The table below lists the minimum direct gap and surface energy of 7 films that contain oxygen, calculated with PBEsol in SIESTA.

| crystal | crystal structure | film | minimum direct gap (eV) | surface energy (J/m²) |
|---|---|---|---|---|
| Na2SO4(010) | Fddd | 7.3 Å | 4.383 | 0.56 |
| GeO2(0001) | P3_221 | 7.6 Å | 2.598 | 0.94 |
| LaYO3(11-20) | P-3m1 | 3.8 Å | 3.318 | 1.14 |
| Lu2Si2O7(110) | C2/m | 10.6 Å | 4.147 | 1.23 |
| ScTaO4(001) | P2/c | 10.1 Å | 3.293 | 1.54 |
| HfNb2O6(001) | P4_2/mnm | 4.5 Å | 1.796 | 1.56 |
| LiInO2(11-20) | R-3m | 4.8 Å | 1.247 | 1.64 |

Where the minimum direct gap is larger, the surface energy is in most cases lower. Compared with GeO2(0001), Lu2Si2O7(110) has the larger minimum direct gap (4.147 eV against 2.598 eV), but its surface energy, 1.23 J/m², is higher than the 0.94 J/m² of GeO2(0001). For minimum direct gap, the extremes are Na2SO4(010) with 4.383 eV and LiInO2(11-20) with 1.247 eV.